## Crystals that contain chlorine: calculated density and band gap

For 12 crystals that contain chlorine, the density and band gap were computed with r2SCAN+rVV10. The program used was VASP. The table summarises the results. We should point out that the mean atomic mass is simply obtained from the formula and was not calculated.

| crystal | density (g/cm³) | band gap (eV) | mean atomic mass (u) |
|---|---|---|---|
| BeCl2 (Ibam) | 2.0 | 6.988 | 26.6 |
| MgCl2 (CdI2 type) | 2.4 | 6.355 | 31.7 |
| CsCaCl3 (cubic perovskite) | 3.0 | 6.148 | 55.9 |
| NiCl2 (R-3m) | 3.7 | 2.133 | 43.2 |
| YTeCl (P6_3mc) | 4.5 | 1.837 | 84.0 |
| ScInAsCl (R3m) | 3.9 | 1.456 | 67.5 |
| AuCl3 (P2_1/c) | 4.9 | 1.383 | 75.8 |
| IrTe6Cl3 (R-3c) | 6.1 | 1.261 | 106.4 |
| Sc2CCl2 (P-3m1) | 3.2 | 1.104 | 34.6 |
| NbAlAs2Cl2 (P2/m) | 4.5 | 0.000 | 56.8 |
| YCl (CsCl type) | 5.1 | 0.000 | 62.2 |
| VMoP2Cl2 (P-6m2) | 4.5 | 0.000 | 46.6 |

Broadly speaking, the band gap decreases as the density increases in this set, so that a higher density generally means a smaller band gap. The trend does not hold for YTeCl and Sc2CCl2. Although the density of YTeCl is higher (4.5 g/cm³ compared with 3.2 g/cm³), its band gap of 1.837 eV is larger than the 1.104 eV of Sc2CCl2. Another exception is found when IrTe6Cl3 is compared with NbAlAs2Cl2. The density of IrTe6Cl3 is higher, at 6.1 g/cm³ compared with 4.5 g/cm³ for NbAlAs2Cl2, but its band gap of 1.261 eV is larger than the value of 0.000 eV for NbAlAs2Cl2.